**Calculated ionisation energy, electron affinity and band gap of films that contain aluminium**

The following table contains calculated ionisation energy, electron affinity and band gap for 14 films that contain aluminium. All calculations used HSEsol and were run in VASP. The crystal structures had previously been relaxed with PBE.

\begin{tabular}{lrrrrr}
\hline
crystal & crystal structure & film & ionisation energy (eV) & electron affinity (eV) & band gap (eV) \\
\hline
Al2O3(0001) & R-3c & 6.6 Å & 8.3 & 1.70 & 6.560 \\
AlB2N3(100) & Imm2 & 8.2 Å & 6.6 & 2.89 & 3.733 \\
Sc2AlInN4(11-20) & P3m1 & 8.7 Å & 5.1 & 2.70 & 2.405 \\
Al3InSb2P2(010) & Cm & 4.2 Å & 5.9 & 3.53 & 2.370 \\
ScAlN2(110) & P4/mmm & 6.5 Å & 4.4 & 2.08 & 2.272 \\
Al5As4P(11-20) & R3m & 8.0 Å & 5.9 & 4.10 & 1.837 \\
GaAlAs2(11-20) & R3m & 8.1 Å & 5.6 & 3.92 & 1.720 \\
Al2InAs3(010) & Imm2 & 18.7 Å & 5.6 & 4.13 & 1.455 \\
Al2InP2N(11-20) & P3m1 & 5.6 Å & 5.7 & 4.32 & 1.398 \\
AlIn2AsP2(11-20) & P3m1 & 6.2 Å & 5.8 & 4.54 & 1.263 \\
Al4SbAs2P(11-20) & R3m & 10.2 Å & 5.5 & 4.40 & 1.073 \\
AlP(110) & zinc blende & 5.8 Å & 6.1 & 5.04 & 1.058 \\
AlGa2Sb2As(11-20) & P3m1 & 6.5 Å & 5.3 & 4.61 & 0.718 \\
AlGa2Sb3(100) & Imm2 & 6.6 Å & 5.2 & 4.47 & 0.677 \\
\hline
\end{tabular}

Across the table, the band gap is largest for Al2O3(0001) (6.560 eV) and smallest for AlGa2Sb3(100) (0.677 eV). The band gap and the electron affinity are inversely correlated in this set: a larger band gap is mostly accompanied by a smaller electron affinity. AlB2N3(100) and ScAlN2(110) provide a counterexample. The band gap of AlB2N3(100) is larger (3.733 eV against 2.272 eV), but the electron affinity of AlB2N3(100) is larger (2.89 eV against 2.08 eV).